Below are the Fermi velocities of 15 crystals of three elements. We calculated them with LDA, using FLEUR MaX-R8.1. The structures were relaxed beforehand with PBEsol. One column is different: the mean atomic mass is taken from the formula, not from the calculations.

```
crystal,mean atomic mass (u),mean Fermi velocity (×10⁵ m/s)
Li2GaPd (F-43m),47.51,8.6
LiAl2Rh (Heusler),40.95,8.2
HfTiN2 (P4/mmm),63.59,7.6
AgAu2Sn (P-6m2),155.13,7.5
In2AsP (R-3m),83.88,7.2
MnCo2Pb (Heusler),95.00,5.0
InBSb2 (P3m1),92.29,4.8
HfNbN2 (P-6m2),74.85,4.7
CuSbTe2 (P3m1),110.13,4.1
CuSbS2 (P3m1),62.36,3.9
Li2TiAl (Heusler),22.18,3.3
TaCo2Rh (P4/mmm),100.43,3.1
TaNiSi2 (I4/mmm),73.95,3.0
ScCoH2 (Pmmm),26.48,2.9
TiMoGe (P3m1),72.15,2.7
```

Do not look for a pattern between Fermi velocity and mean atomic mass here. The table shows none. Of all the crystals here, Li2GaPd has the highest Fermi velocity: 8.6 ×10⁵ m/s. At the other end sits TiMoGe, with 2.7 ×10⁵ m/s.